We calculated the minimum optical phonon frequency, maximum zone-centre phonon frequency without LO shift and mean nearest-neighbour distance of 16 crystals of space group P3m1 with PET-OMat-S, using UPET. The values are collected below.

| crystal | min. optical phonon at Γ (cm⁻¹) | max. phonon at Γ, no LO shift (cm⁻¹) | mean nearest-neighbour distance (Å) |
|---|---|---|---|
| Sc2BN3 | -307.77 | 1203.42 | 1.83 |
| InBAsN | 77.92 | 875.83 | 1.85 |
| Si4GeSn2C5 | 57.05 | 827.72 | 1.98 |
| Ge4SnC3 | 58.22 | 792.43 | 1.99 |
| TiGe3C4 | 97.74 | 729.04 | 2.00 |
| YGa3N4 | 62.59 | 689.58 | 2.00 |
| Zr3Hf2NbN6 | 61.21 | 632.69 | 2.26 |
| Al2BAs2P | 81.43 | 625.97 | 2.25 |
| Ta3Si3Ge5C | 29.54 | 526.33 | 2.33 |
| Al4In4Sb5As3 | 20.32 | 335.47 | 2.68 |
| Pd2RuMo3Si3 | 47.96 | 319.95 | 2.50 |
| Cd4TeSeS2 | 26.34 | 270.33 | 2.63 |
| LaAgSO | 15.27 | 268.16 | 2.42 |
| Cd2Hg6Se3S5 | 14.16 | 258.80 | 2.62 |
| CuAgCl2 | 21.82 | 244.88 | 2.38 |
| Zn5FeTe6 | 22.03 | 189.69 | 2.67 |

The mean nearest-neighbour distance mostly runs against the maximum zone-centre phonon frequency without LO shift. A crystal whose maximum zone-centre phonon frequency without LO shift is higher usually has a smaller mean nearest-neighbour distance. An exception appears with Al4In4Sb5As3, whose maximum zone-centre phonon frequency without LO shift of 335.47 cm⁻¹ exceeds that of CuAgCl2 (244.88 cm⁻¹). Its mean nearest-neighbour distance, 2.68 Å, is nevertheless larger than that of CuAgCl2, 2.38 Å. The maximum zone-centre phonon frequency without LO shift is highest for Sc2BN3 and lowest for Zn5FeTe6, with values of 1203.42 cm⁻¹ and 189.69 cm⁻¹.

The table lists imaginary phonon frequencies as negative numbers. Where one appears, the structure is not stable in this form.